# Notes on crystals of space group R3m: density and mean nearest-neighbour distance

We look at 13 crystals of space group R3m in this table. The density and mean nearest-neighbour distance were calculated with PBEsol, using Quantum ESPRESSO.

```
crystal,density (g/cm³),mean nearest-neighbour distance (Å)
NbAu3Te3Se,8.168,2.595
GaCdSbSe,5.628,2.553
Hg2SeS,7.832,2.572
Ti3Co7Mo3,8.801,2.452
Al2In3P5,3.946,2.441
ZnSnAs2,5.543,2.498
HfW4CN4,15.771,2.151
Si3Ge6Sn5,5.048,2.512
Cd5Te4Se,5.777,2.760
Zn2CdHgS4,5.391,2.388
Cd3HgTe4,6.312,2.817
GaBAsP,4.614,2.090
NiCuTeSe,7.973,2.511
```

Knowing the mean nearest-neighbour distance of a crystal in this table does not tell you much about its density. Here is a pair with almost the same mean nearest-neighbour distance: Ti3Co7Mo3 at 2.452 Å, Al2In3P5 at 2.441 Å. The density tells them apart. It is 8.801 g/cm³ for Ti3Co7Mo3 and 3.946 g/cm³ for Al2In3P5. Of all crystals here, Cd3HgTe4 has the largest mean nearest-neighbour distance: 2.817 Å. GaBAsP has the smallest mean nearest-neighbour distance: 2.090 Å.